For 19 films with (110) faces that contain chlorine we ran HSE06@PBE calculations in GPAW 26.7.0. The table shows the resulting ionisation energy, minimum direct gap and electron affinity. Structure relaxation was done beforehand, using PBE.

| crystal | crystal structure | film | ionisation energy (eV) | minimum direct gap (eV) | electron affinity (eV) |
|---|---|---|---|---|---|
| Cs2PbCl6(110) | Fm-3m | 11.5 Å | 8.29 | 2.547 | 5.75 |
| CsRbPtCl6(110) | F-43m | 3.7 Å | 7.75 | 3.717 | 4.04 |
| NaAgCl2(110) | – | 8 Å, Ag at the surface | 7.76 | 3.999 | 4.03 |
| CsKSnCl6(110) | F-43m | 3.7 Å | 8.12 | 4.336 | 3.81 |
| ZnCl2(110) | I-42d | 6.2 Å | 8.75 | 5.352 | 3.40 |
| NaLiCl2(110) | – | 8 Å, Li at the surface | 7.93 | 5.828 | 2.10 |
| BaCaCl4(110) | – | 10 Å, Ca at the surface | 7.55 | 5.650 | 1.90 |
| CsTlBrCl(110) | P4mm | 10.3 Å | 5.82 | 3.964 | 1.85 |
| CsTlICl(110) | P4mm | 14.1 Å | 5.53 | 3.708 | 1.82 |
| NaCl(110) | rock salt | 8.0 Å | 7.39 | 5.586 | 1.80 |
| RbNaICl(110) | P4mm | 6.5 Å | 6.62 | 4.988 | 1.64 |
| LiCl(110) | rock salt | 3.6 Å | 8.12 | 6.524 | 1.60 |
| BaSrCl4(110) | – | 10 Å, Sr at the surface | 7.39 | 5.815 | 1.58 |
| K2BrCl(110) | P4/mmm | 6.6 Å | 7.05 | 5.740 | 1.31 |
| BaCl2(110) | – | 10 Å, Ba at the surface | 7.23 | 6.031 | 1.20 |
| K2NaCl3(110) | I4/mmm | 12.4 Å | 7.28 | 6.080 | 1.20 |
| BaSrCl2F2(110) | Imma | 8.6 Å | 7.53 | 6.392 | 1.14 |
| KCl(110) | CsCl type | 10.9 Å | 6.58 | 5.441 | 1.14 |
| RbKCl2(110) | P4/mmm | 9.8 Å | 7.08 | 5.984 | 1.10 |

Cs2PbCl6(110) comes out on top in electron affinity, at 5.75 eV, while RbKCl2(110) sits at the bottom with 1.10 eV. If you compare pairs of crystals, the one with the larger electron affinity mostly has the smaller minimum direct gap.

An example that breaks the pattern: LiCl(110) (electron affinity 1.60 eV, minimum direct gap 6.524 eV) and KCl(110) (electron affinity 1.14 eV, minimum direct gap 5.441 eV). Although the electron affinity of LiCl(110) is larger, its minimum direct gap is larger. We see the same kind of exception with NaLiCl2(110) and RbNaICl(110). With 2.10 eV, NaLiCl2(110) has a larger electron affinity than RbNaICl(110) at 1.64 eV, but NaLiCl2(110) has a minimum direct gap of 5.828 eV, which is larger than the 4.988 eV found for RbNaICl(110). Compare CsTlICl(110) and NaCl(110). Their electron affinity is close (1.82 eV versus 1.80 eV), while their minimum direct gap is not (3.708 eV versus 5.586 eV). Crystals that contain caesium (5 of them) have a mean electron affinity of 3.45 eV, whereas the other crystals average 1.80 eV.